The following data cover 13 films that contain silver. For each, the table gives the work function and mean nearest-neighbour distance, calculated with LDA in GPAW.

```
crystal          crystal structure                     film  work function (eV)  mean nearest-neighbour distance (Å)
CuAgF4(001)                 P2_1/c                    8.0 Å                6.86                                 1.87
BeGaAgS3(100)                  P-1                    4.9 Å                5.39                                 2.18
Li2AgPd(110)               Heusler                    6.3 Å                4.04                                 2.51
CrAgTeSe(11-20)                R3m                    5.6 Å                5.05                                 2.51
Al4Cu2AgPd(110)                  –   8 Å, Pd at the surface                4.73                                 2.52
Al4Cu2AgAu(110)                  –   8 Å, Au at the surface                4.79                                 2.58
AgMo(110)                        –   9 Å, Ag at the surface                4.94                                 2.64
AgPtMo2(001)                     –  10 Å, Ag at the surface                5.22                                 2.69
Ag3Ge(11-20)                 P-6m2                    7.2 Å                4.57                                 2.72
Li2Ag(0001)                      –  15 Å, Ag at the surface                4.37                                 2.76
Ti2Ag(001)                  I4/mmm                   11.8 Å                4.27                                 2.79
SrAg2Sn2(100)               I4/mmm                    9.2 Å                4.17                                 2.83
Mg9CdAg2(111)                    –   8 Å, Ag at the surface                3.99                                 2.98
```

Of the crystals listed, Mg9CdAg2(111) has the largest mean nearest-neighbour distance, at 2.98 Å, and CuAgF4(001) has the smallest mean nearest-neighbour distance, at 1.87 Å. As a rule, crystals with a larger work function have a smaller mean nearest-neighbour distance, though the tendency is not strict. One exception is AgPtMo2(001). Its work function is larger than that of Li2AgPd(110) (5.22 eV against 4.04 eV), yet its mean nearest-neighbour distance is larger (2.69 Å against 2.51 Å).